Tin-doped crystals: change in volume per atom, substitution energy and distance to the site's neighbours

Listed: change in volume per atom, substitution energy and distance to the site's neighbours of 8 tin-doped crystals, computed with PBEsol in the unnamed code.

\begin{tabular}{lrrrrr}
\hline
crystal & crystal structure & defect & change in volume (\%) & substitution energy (eV) & mean distance to neighbours (Å) \\
\hline
Hf2Ti5N7 & C2/m & Sn-doped, cell of 28 atoms & 2.538 & 6.6 & 2.190 \\
Y2O3 & C2/m & Sn-doped, cell of 30 atoms & 0.592 & 6.4 & 2.438 \\
Hf3Ti3C2N4 & Cm & Sn-doped, cell of 36 atoms & 1.766 & 6.0 & 2.223 \\
Sc2GaInO6 & R3 & Sn-doped, cell of 40 atoms & 2.305 & 2.1 & 2.105 \\
Al2SbAs & R3m & Sn-doped, cell of 32 atoms & 1.739 & 1.1 & 2.737 \\
GaInAg2Te4 & I-4 & Sn-doped, cell of 40 atoms & 1.766 & 0.9 & 2.882 \\
Ga2Mo2C & P6\_3/mmc & Sn-doped, cell of 40 atoms & 1.294 & 0.2 & 2.915 \\
InTe & rock salt & Sn-doped, cell of 32 atoms & 0.416 & 0.1 & 3.100 \\
\hline
\end{tabular}

A tendency is seen: as the distance to the site's neighbours rises, the substitution energy mostly falls. The trend is not followed by Sn-doped Y2O3 and Sn-doped Sc2GaInO6. The distance to the site's neighbours of Sn-doped Y2O3 is larger (2.438 Å, against 2.105 Å for Sn-doped Sc2GaInO6), while the substitution energy of Sn-doped Y2O3, at 6.4 eV, is higher than the 2.1 eV of Sn-doped Sc2GaInO6. The largest distance to the site's neighbours is found for Sn-doped InTe (3.100 Å), the smallest for Sn-doped Sc2GaInO6 (2.105 Å). The defects are neutral. Their energies are for atoms exchanged with the pure elements.